The gap between filled and empty levels and maximum atomic spin moment of hydrogen interstitials

The following data cover 10 hydrogen interstitials. Their gap between filled and empty levels and maximum atomic spin moment were calculated with PBE, using SIESTA 5.4.2. The geometries were taken from an earlier relaxation with PBEsol.

```json
[
  {"crystal": "ZrHfTiGeO8", "crystal structure": "I-4", "defect": "H interstitial, cell of 25 atoms", "gap between filled and empty levels (eV)": 0.00, "max. spin moment of an atom (μB)": 0.422},
  {"crystal": "W3MoO12", "crystal structure": "P4", "defect": "H interstitial, cell of 33 atoms", "gap between filled and empty levels (eV)": 0.19, "max. spin moment of an atom (μB)": 0.713},
  {"crystal": "YAlO3", "crystal structure": "R32", "defect": "H interstitial, cell of 41 atoms", "gap between filled and empty levels (eV)": 0.28, "max. spin moment of an atom (μB)": 0.343},
  {"crystal": "AlBN2", "crystal structure": "P3m1", "defect": "H interstitial, −1% biaxial strain in the (0001) plane, cell of 37 atoms", "gap between filled and empty levels (eV)": 0.57, "max. spin moment of an atom (μB)": 0.281},
  {"crystal": "GaAlN2", "crystal structure": "Pmc2_1", "defect": "H interstitial, cell of 33 atoms", "gap between filled and empty levels (eV)": 0.81, "max. spin moment of an atom (μB)": 0.333},
  {"crystal": "AlN", "crystal structure": "wurtzite", "defect": "H interstitial, cell of 49 atoms", "gap between filled and empty levels (eV)": 1.00, "max. spin moment of an atom (μB)": 0.483},
  {"crystal": "SiO2", "crystal structure": "P3_221", "defect": "H interstitial, cell of 28 atoms", "gap between filled and empty levels (eV)": 1.04, "max. spin moment of an atom (μB)": 0.534},
  {"crystal": "Mg3B2O6", "crystal structure": "Pnnm", "defect": "H interstitial, cell of 45 atoms", "gap between filled and empty levels (eV)": 1.06, "max. spin moment of an atom (μB)": 0.266},
  {"crystal": "Si2CO6", "crystal structure": "C2", "defect": "H interstitial, cell of 37 atoms", "gap between filled and empty levels (eV)": 1.86, "max. spin moment of an atom (μB)": 0.557},
  {"crystal": "CaF2", "crystal structure": "I4/mmm", "defect": "H interstitial, +1.5% biaxial strain in the (001) plane, cell of 25 atoms", "gap between filled and empty levels (eV)": 3.30, "max. spin moment of an atom (μB)": 0.600}
]
```

There is no evident connection here between maximum atomic spin moment and gap between filled and empty levels. The largest gap between filled and empty levels in the table belongs to the H interstitial in CaF2, at 3.30 eV, and the smallest to the H interstitial in ZrHfTiGeO8, at 0.00 eV.